The following table holds the density of states near the Fermi level and surface energy of 10 films with (110) faces. All values come from calculations with PBEsol in VASP.

| crystal | crystal structure | film | DOS within 0.2 eV of the Fermi level (states/eV per atom) | surface energy (J/m²) |
|---|---|---|---|---|
| DyMg(110) | CsCl type | 5.3 Å | 3.4 | 0.6 |
| CuTe(110) | rock salt | 7.6 Å | 0.6 | 0.7 |
| Ba2LiOsO6(110) | Fm-3m | 8.6 Å | 0.5 | 0.7 |
| LiGa2Ir(110) | Heusler | 4.3 Å | 0.4 | 1.1 |
| ZrHfZn(110) | I4mm | 9.1 Å | 1.1 | 1.9 |
| Hf2Ni3Si4(110) | Cmce | 7.2 Å | 0.5 | 2.2 |
| ZrSi(110) | Cmcm | 13.9 Å | 0.6 | 2.6 |
| Ni(110) | fcc | 3.7 Å | 1.9 | 2.7 |
| NbO(110) | Pm-3m | 4.0 Å | 0.8 | 2.9 |
| MnFe2Co(110) | P4/mmm | 5.9 Å | 1.3 | 2.9 |

We find no clear connection between the density of states near the Fermi level and the surface energy here.